The table below lists the volume per atom and minimum direct gap of 10 crystals of space group I-42m, as calculated with HISS in the unnamed code. The column of mean atomic mass followed from the formula alone and was not part of the calculated results.

```
crystal     volume per atom (Å³)  mean atomic mass (u)  minimum direct gap (eV)
Zn2AlAuTe4                 29.05                 108.1                     2.09
AlGaIn2Te4                 30.77                 104.6                     0.38
Zn2AlAgTe4                 29.48                  97.0                     2.42
Mg2GaAgTe4                 32.02                  92.1                     2.57
NaZn2AlTe4                 31.05                  86.4                     2.49
AlGaIn2Se4                 25.93                  80.3                     0.49
Cu2ZnSnSe4                 23.11                  78.4                     1.21
ZnCu2GeSe4                 21.78                  72.6                     1.42
Mg2AlAgSe4                 25.37                  62.4                     3.42
ZnAl2Se4                   23.81                  62.2                     3.62
```

On the whole, where the volume per atom was larger, the mean atomic mass was higher too. One exception was Mg2GaAgTe4, whose volume per atom of 32.02 Å³ was larger than the 29.05 Å³ of Zn2AlAuTe4, while its mean atomic mass, 92.1 u, was lower than that of Zn2AlAuTe4, 108.1 u. Of the crystals in the table, Mg2GaAgTe4 had the largest volume per atom, at 32.02 Å³, and ZnCu2GeSe4 the smallest, at 21.78 Å³. For the 5 crystals in the table that contain selenium, the volume per atom averaged 24.00 Å³. The remaining crystals averaged 30.47 Å³.

Whether every one of these crystals could be synthesised was not addressed by the calculations. Some were known only as hypothetical structures.